Films that contain gold compared by minimum direct gap, surface energy and electron affinity

The table lists minimum direct gap, surface energy and electron affinity for 6 films that contain gold. All values were calculated with r2SCAN in the unnamed code.

| crystal | crystal structure | film | minimum direct gap (eV) | surface energy (J/m²) | electron affinity (eV) |
|---|---|---|---|---|---|
| Cs2CuAuO2(010) | C2/m | 8.7 Å | 1.073 | 0.3 | 1.4 |
| Sr2Au2AsP(11-20) | P-6m2 | 11.0 Å | 0.223 | 0.8 | 3.6 |
| AuO(001) | C2/c | 5.1 Å | 0.334 | 1.1 | 6.0 |
| AuSbTe(110) | C2/c | 4.2 Å | 0.884 | 0.1 | 3.9 |
| Li4CuAuSb2(11-20) | R3m | 11.3 Å | 0.324 | 0.5 | 3.3 |
| KAuS(100) | Cmcm | 6.3 Å | 2.489 | 0.2 | 2.2 |

The minimum direct gap of KAuS(100) is the largest here, at 2.489 eV. That of Sr2Au2AsP(11-20) is the smallest, at 0.223 eV. Where the minimum direct gap is larger, the surface energy is mostly lower. Cs2CuAuO2(010) and AuSbTe(110) go against this. Cs2CuAuO2(010) has the larger minimum direct gap (1.073 eV against 0.884 eV) but the higher surface energy (0.3 J/m² against 0.1 J/m²).